The table below lists the change in volume per atom and distance to the site's neighbours of 9 point defects in crystals that contain tin. All values were calculated with LAK in VASP 6.6.1.

| crystal | crystal structure | defect | change in volume (%) | mean distance to neighbours (Å) |
|---|---|---|---|---|
| SiSn6O8 | F-43m | 16.7% Ge | -2.216 | 1.8933 |
| Si3Sn5 | Cm | 20% C | -17.242 | 2.3683 |
| Si7Ge4Sn | Cm | 14.3% P | -0.765 | 2.3973 |
| Ni3Sn2Sb2 | C2/m | 25% Si, −1% biaxial strain in the (001) plane | -2.859 | 2.4661 |
| Si2GeSn | R3m | As-doped, cell of 28 atoms | -0.895 | 2.4678 |
| IrSn2 | fluorite | 25% Sb | 0.903 | 2.7817 |
| Si4GeSn3 | P2 | 25% Bi | 12.605 | 2.8435 |
| Ti2Sn | P6_3/mmc | 25% Sb | -0.374 | 2.9607 |
| CuAuSnBi | Pmm2 | 25% Pb | 1.786 | 3.0669 |

Where the change in volume per atom is larger, the distance to the site's neighbours is mostly larger too. The tendency does not hold for SiSn6O8 with 16.7% Ge and Si3Sn5 with 20% C: SiSn6O8 with 16.7% Ge has the larger change in volume per atom, -2.216 % against -17.242 %, but a smaller distance to the site's neighbours, 1.8933 Å against 2.3683 Å. The distance to the site's neighbours ranges from 1.8933 Å for SiSn6O8 with 16.7% Ge to 3.0669 Å for CuAuSnBi with 25% Pb.